For 7 crystals of space group P-6m2, the elastic constant C11, density and elastic constant C44 were calculated with PET-OMat-S in UPET. The results are given below.

| crystal | C11 (GPa) | density (g/cm³) | C44 (GPa) |
|---|---|---|---|
| TaNb2N3 | 601.20 | 10.2 | 196 |
| MgGeN2 | 184.70 | 4.6 | 133 |
| WMoN2 | 570.73 | 12.6 | 88 |
| TiNi6Si3Ge3 | 224.07 | 7.1 | 82 |
| NiCu2Sn | 96.72 | 7.9 | 27 |
| Sr2AgAuAs2 | 119.06 | 6.8 | 24 |
| Na6SiTe | 28.81 | 2.1 | 6 |

The largest and smallest values of density are found for WMoN2 (12.6 g/cm³) and Na6SiTe (2.1 g/cm³) respectively. In general, a higher elastic constant C11 goes with a higher density in this table. One exception is MgGeN2 compared with NiCu2Sn. Its elastic constant C11 of 184.70 GPa exceeds the 96.72 GPa of NiCu2Sn, while its density of 4.6 g/cm³ is lower than the 7.9 g/cm³ of NiCu2Sn. Averaged over the 3 crystals that contain nitrogen, the density is 9.1 g/cm³. For the rest of the table the mean is 6.0 g/cm³.